# Films that contain arsenic, with calculated mean nearest-neighbour distance and surface energy

Listed here are 15 films that contain arsenic together with their mean nearest-neighbour distance and surface energy. The values were computed with PET-OMat-S+D3(BJ) in UPET.

```
crystal,crystal structure,film,mean nearest-neighbour distance (Å),surface energy (J/m²)
B6As(10-11),R-3m,9.7 Å,1.7637,2.98
FeAs2(010),Pnnm,17.6 Å,2.3315,1.75
Al2GaAsP2(11-20),P3m1,7.8 Å,2.3537,1.02
Al2AsP(11-20),R3m,7.9 Å,2.3610,1.03
CaBe2As2(11-20),P-3m1,11.4 Å,2.3757,1.00
Al4As3P(010),Cm,9.9 Å,2.3936,0.92
Al3Ga2As3P2(100),Imm2,5.9 Å,2.4007,1.01
AlInAsP(010),Pm,10.2 Å,2.4325,0.83
GaAlAs2(11-20),R3m,6.0 Å,2.4505,0.91
Al3SbAs2(11-20),P3m1,4.1 Å,2.4545,0.71
Al2GaSbAs2(11-20),P3m1,4.1 Å,2.4589,0.67
Ga3Sb2As(100),I-4m2,4.2 Å,2.5369,0.60
GaIn5As6(010),Cm,6.5 Å,2.5911,0.69
Ga2In3Sb2As3(11-20),R3m,8.6 Å,2.5960,0.58
K5Sr2As3(100),I4/mmm,8.1 Å,3.2566,0.49
```

The surface energy ranges from 0.49 J/m² for K5Sr2As3(100) to 2.98 J/m² for B6As(10-11). As a tendency, the crystals whose surface energy is higher show a smaller mean nearest-neighbour distance. Against the tendency, Al2AsP(11-20) shows a higher surface energy than Al2GaAsP2(11-20) (1.03 J/m² against 1.02 J/m²) together with a larger mean nearest-neighbour distance (2.3610 Å against 2.3537 Å).